Calculated lattice parameter c, band gap and lattice parameter b for crystals of space group C222 that contain oxygen

Here are lattice parameter c, band gap and lattice parameter b for 6 crystals of space group C222 that contain oxygen. Every value was calculated with LDA, using SIESTA 5.4.2.

| crystal | c (Å) | band gap (eV) | b (Å) |
|---|---|---|---|
| Ti3VO8 | 5.2862 | 0.00 | 9.318 |
| ZrTi3O8 | 5.3792 | 2.22 | 9.817 |
| ZrHf2NbO8 | 5.6025 | 0.00 | 10.256 |
| TiSi2O6 | 5.7839 | 4.34 | 9.314 |
| HfSi2O6 | 5.9319 | 4.92 | 9.706 |
| ZrSi2O6 | 5.9661 | 4.98 | 9.796 |

Crystals with a larger lattice parameter c mostly have a larger band gap as well, though not in every case. An exception shows up with ZrHf2NbO8, whose lattice parameter c of 5.6025 Å is larger than that of ZrTi3O8 (5.3792 Å). Its band gap, 0.00 eV, is nonetheless smaller than the 2.22 eV of ZrTi3O8.